### Elastic constant C12, band gap and elastic constant C44 across a set of crystals that contain vanadium

For 8 crystals that contain vanadium the table gives elastic constant C12, band gap and elastic constant C44. The numbers were calculated with PBE, run in the unnamed code. Band gaps from PBE are usually smaller than measured ones.

```
crystal      structure  C12 (GPa)  band gap (eV)  C44 (GPa)
VC           rock salt     135.92          0.000        196
HfVN2            P-6m2     166.11          0.000        107
V2MnCoAs2          R3m     126.31          0.175         81
V2In4O7          P-3m1      37.11          0.775          7
ZrV2       cubic Laves     131.86          0.000          7
V2MnCoSb2          R3m     114.65          0.171         70
VNi2Sn         Heusler     161.56          0.000         60
VAu3Se3S           R3m      20.79          0.474         17
```

As the elastic constant C12 goes up, the band gap mostly goes down. Compare V2MnCoAs2 and V2MnCoSb2. The elastic constant C12 of V2MnCoAs2 is higher (126.31 GPa against 114.65 GPa), but its band gap is larger (0.175 eV against 0.171 eV).